Listed below are the product of resistivity and mean free path, density of states near the Fermi level, Poisson's ratio and Drude plasma energy of 7 crystals that contain gold, as calculated with PBE in VASP.

```
crystal     structure  resistivity × mean free path (×10⁻¹⁶ Ω m²)  DOS within 0.2 eV of the Fermi level (states/eV per atom)  Poisson's ratio  Drude plasma energy (eV)
MgAu        CsCl type                                        8.89                                                       0.28             0.34                       8.7
ZnAu        CsCl type                                        8.36                                                       0.25             0.43                       9.3
MgAuSn   half-Heusler                                       12.65                                                       0.35             0.32                       6.4
LuAu        CsCl type                                       11.68                                                       0.49             0.32                       5.8
YAu         CsCl type                                       12.44                                                       0.60             0.33                       5.2
Ga2Au    antifluorite                                       10.28                                                       0.33             0.39                       7.5
Al2Au    antifluorite                                       10.31                                                       0.31             0.34                       7.6
```

Crystals with a higher Poisson's ratio mostly have a smaller product of resistivity and mean free path. YAu and LuAu go against this tendency. With a Poisson's ratio of 0.33, YAu is above LuAu (0.32), while the product of resistivity and mean free path of YAu, 12.44 ×10⁻¹⁶ Ω m², is larger than that of LuAu, 11.68 ×10⁻¹⁶ Ω m².